Maximum shift of a host atom and density of states near the Fermi level for a set of point defects in crystals that contain hafnium

Using PBE in the unnamed plane-wave code, I worked out the maximum shift of a host atom and density of states near the Fermi level for 11 point defects in crystals that contain hafnium, and these calculated values make up the table below.

```
crystal      crystal structure                                               defect  max. shift of a host atom (Å)  DOS within 0.4 eV of the Fermi level (states/eV per atom)
Hf3NbC4                   R-3m    Nb-on-Hf antisite (site 1 of 2), cell of 32 atoms                           0.03                                                      0.241
Hf3TiC2N2                 P4mm  N vacancy (next to 2 Hf and 4 Ti), cell of 31 atoms                           0.16                                                      0.251
Zr3Hf2N5                  R-3m                         Hf vacancy, cell of 29 atoms                           0.10                                                      0.266
HfNbCN                     R3m                         Hf vacancy, cell of 27 atoms                           0.17                                                      0.267
Hf2Si2PI                  P4mm                          P vacancy, cell of 23 atoms                           0.15                                                      0.376
Hf3Ti2N5                  R-3m            N vacancy (site 1 of 3), cell of 39 atoms                           0.09                                                      0.378
HfNbN2                    Pmma                         Nb vacancy, cell of 31 atoms                           0.13                                                      0.389
HfSi                      Pnma                         Si vacancy, cell of 31 atoms                           0.11                                                      0.413
HfTaNb2C3                  R3m  C vacancy (next to 3 Hf and 3 Ta), cell of 27 atoms                           0.08                                                      0.449
Hf2V2SiGe                 P4mm                     H interstitial, cell of 25 atoms                           0.04                                                      0.452
Zr3HfIn6Au6              I-42m                    Zr interstitial, cell of 33 atoms                           0.69                                                      0.584
```

The density of states near the Fermi level is highest for the Zr interstitial in Zr3HfIn6Au6, at 0.584 states/eV per atom, and lowest for the Nb-on-Hf antisite in Hf3NbC4, at 0.241 states/eV per atom. In this table there is no clear relationship between the maximum shift of a host atom and the density of states near the Fermi level. For the 5 crystals that contain nitrogen, the average density of states near the Fermi level comes to 0.310 states/eV per atom, against 0.419 states/eV per atom for the remaining crystals.